**Computed maximum atomic spin moment and density of states near the Fermi level, point defects in crystals that contain iron**

The data set covers 15 point defects in crystals that contain iron. Their maximum atomic spin moment and density of states near the Fermi level are computed values, from LDA calculations run in VASP. All structures were relaxed with r2SCAN in an earlier step, and were not relaxed again for these calculations.

```json
[
  {"crystal": "Sr2FeCuSO3", "crystal structure": "P4/nmm", "defect": "25% Y", "max. spin moment of an atom (μB)": 3.2, "DOS within 0.4 eV of the Fermi level (states/eV per atom)": 0.39},
  {"crystal": "FeBO3", "crystal structure": "R-3c", "defect": "25% Si", "max. spin moment of an atom (μB)": 3.9, "DOS within 0.4 eV of the Fermi level (states/eV per atom)": 0.63},
  {"crystal": "MnAl2FeRh4", "crystal structure": "P4/mmm", "defect": "Ag-doped, cell of 32 atoms", "max. spin moment of an atom (μB)": 3.5, "DOS within 0.4 eV of the Fermi level (states/eV per atom)": 0.66},
  {"crystal": "AlFeCo2", "crystal structure": "Heusler", "defect": "Ir-doped, cell of 32 atoms", "max. spin moment of an atom (μB)": 2.7, "DOS within 0.4 eV of the Fermi level (states/eV per atom)": 0.71},
  {"crystal": "GaFeCo2", "crystal structure": "Heusler", "defect": "Ir-doped, cell of 32 atoms", "max. spin moment of an atom (μB)": 2.7, "DOS within 0.4 eV of the Fermi level (states/eV per atom)": 0.76},
  {"crystal": "GaFe3", "crystal structure": "Cu3Au type", "defect": "Sn-doped, cell of 32 atoms", "max. spin moment of an atom (μB)": 2.3, "DOS within 0.4 eV of the Fermi level (states/eV per atom)": 0.80},
  {"crystal": "FeNi3", "crystal structure": "Cu3Au type", "defect": "Na-doped, cell of 32 atoms", "max. spin moment of an atom (μB)": 2.8, "DOS within 0.4 eV of the Fermi level (states/eV per atom)": 1.01},
  {"crystal": "Fe3Ge", "crystal structure": "P6_3/mmc", "defect": "16.7% Ni", "max. spin moment of an atom (μB)": 2.1, "DOS within 0.4 eV of the Fermi level (states/eV per atom)": 1.01},
  {"crystal": "Fe5SiB2", "crystal structure": "I4/mcm", "defect": "Ni-doped, cell of 32 atoms", "max. spin moment of an atom (μB)": 1.8, "DOS within 0.4 eV of the Fermi level (states/eV per atom)": 1.01},
  {"crystal": "Al3Fe5", "crystal structure": "Im-3m", "defect": "Fe vacancy (next to 8 Fe), cell of 31 atoms", "max. spin moment of an atom (μB)": 2.3, "DOS within 0.4 eV of the Fermi level (states/eV per atom)": 1.07},
  {"crystal": "AlFe3", "crystal structure": "Fm-3m", "defect": "Ge-doped, cell of 32 atoms", "max. spin moment of an atom (μB)": 2.4, "DOS within 0.4 eV of the Fermi level (states/eV per atom)": 1.12},
  {"crystal": "FeCo2Si", "crystal structure": "Heusler", "defect": "Pt-doped, cell of 32 atoms", "max. spin moment of an atom (μB)": 2.6, "DOS within 0.4 eV of the Fermi level (states/eV per atom)": 1.25},
  {"crystal": "FeCo8Ni3", "crystal structure": "P-31m", "defect": "Co-on-Ni antisite (site 2 of 2), cell of 36 atoms", "max. spin moment of an atom (μB)": 2.3, "DOS within 0.4 eV of the Fermi level (states/eV per atom)": 1.26},
  {"crystal": "Fe", "crystal structure": "fcc", "defect": "middle pair of Al dopants, cell of 27 atoms", "max. spin moment of an atom (μB)": 2.3, "DOS within 0.4 eV of the Fermi level (states/eV per atom)": 1.26},
  {"crystal": "ThFe2", "crystal structure": "cubic Laves", "defect": "25% Hf", "max. spin moment of an atom (μB)": 1.8, "DOS within 0.4 eV of the Fermi level (states/eV per atom)": 1.36}
]
```

On the whole, maximum atomic spin moment and density of states near the Fermi level move in opposite directions: where the maximum atomic spin moment is larger, the density of states near the Fermi level tends to be lower. The trend does not hold for Pt-doped FeCo2Si and Fe3Ge with 16.7% Ni. Although Pt-doped FeCo2Si has the larger maximum atomic spin moment of the two (2.6 μB versus 2.1 μB), its density of states near the Fermi level of 1.25 states/eV per atom is higher than that of Fe3Ge with 16.7% Ni (1.01 states/eV per atom).